### The mean nearest-neighbour distance and density of crystals of three elements

For 12 crystals of three elements, the mean nearest-neighbour distance and density come from calculations with SevenNet-l3i5+D3(BJ) in SevenNet 0.13.0. The table collects them. The mean atomic mass comes from the formula, not from the calculations.

| crystal | mean nearest-neighbour distance (Å) | mean atomic mass (u) | density (g/cm³) |
|---|---|---|---|
| GaNO4 (I-4) | 1.4677 | 25 | 3.674 |
| Li2SiF6 (P321) | 1.7710 | 17 | 2.901 |
| AlGa3O6 (R3) | 1.9130 | 33 | 5.778 |
| ScInN2 (Imma) | 2.2750 | 47 | 6.485 |
| BaZrO3 (cubic perovskite) | 2.2913 | 55 | 6.059 |
| LiBeP (P4/nmm) | 2.3161 | 16 | 2.094 |
| Al2AsP (P-4m2) | 2.3891 | 40 | 3.105 |
| Na3AgO (Pm-3m) | 2.5179 | 39 | 3.184 |
| MoTeS (P6_3mc) | 2.5246 | 85 | 6.905 |
| Rb2PdCl6 (Fm-3m) | 2.6022 | 54 | 3.351 |
| Zr2HfSe6 (C2/m) | 2.6800 | 93 | 6.245 |
| SrCd2P2 (P-3m1) | 2.7229 | 75 | 5.334 |

The mean nearest-neighbour distance ranges from 1.4677 Å for GaNO4 to 2.7229 Å for SrCd2P2. As a tendency, the mean nearest-neighbour distance is larger in crystals whose mean atomic mass is higher.

AlGa3O6 and LiBeP break the tendency. With 33 u, AlGa3O6 has a higher mean atomic mass than LiBeP, which has 16 u. Yet the mean nearest-neighbour distance of AlGa3O6, 1.9130 Å, is smaller than that of LiBeP, 2.3161 Å. BaZrO3 and Na3AgO also break the trend. BaZrO3 has the higher mean atomic mass (55 u against 39 u), but its mean nearest-neighbour distance is smaller (2.2913 Å against 2.5179 Å).